# Calculated band gap and formation energy of crystals that contain potassium

We report the calculated band gap and formation energy of 16 crystals that contain potassium. All values come from r2SCAN runs in GPAW. Some of the crystals considered here are hypothetical, and calculations of this type cannot show whether they can be prepared.

| crystal | structure | band gap (eV) | formation energy (eV/atom) |
|---|---|---|---|
| KSrZrNbO6 | F-43m | 2.8 | -3.2024 |
| KTaO3 | Pnma | 2.3 | -2.6372 |
| KScTeS | Pmm2 | 1.4 | -1.5082 |
| K2GeBr6 | P4/mnc | 1.3 | -1.3491 |
| K3NbSe4 | R3c | 2.0 | -1.3274 |
| KBiS2 | R-3m | 1.8 | -0.9501 |
| KHgS | C2/m | 1.3 | -0.8119 |
| K5NaSb2 | P3m1 | 0.7 | -0.5335 |
| KAg3Se2 | C2/m | 0.3 | -0.5058 |
| KS | NiAs type | 0.0 | -0.5020 |
| KS | rock salt | 0.0 | -0.4263 |
| K2Pb3Bi | R-3m | 0.0 | -0.3232 |
| KNaPdH4 | I-4m2 | 2.7 | -0.3141 |
| K2AuBi | F-43m | 0.0 | -0.3075 |
| KPb3 | R-3m | 0.0 | -0.1828 |
| KW3 | Fm-3m | 0.0 | 1.8106 |

Crystals with a higher formation energy tend to have a smaller band gap. Compared with K2GeBr6, KNaPdH4 has a higher formation energy, -0.3141 eV/atom against -1.3491 eV/atom, and nevertheless a larger band gap, 2.7 eV against 1.3 eV.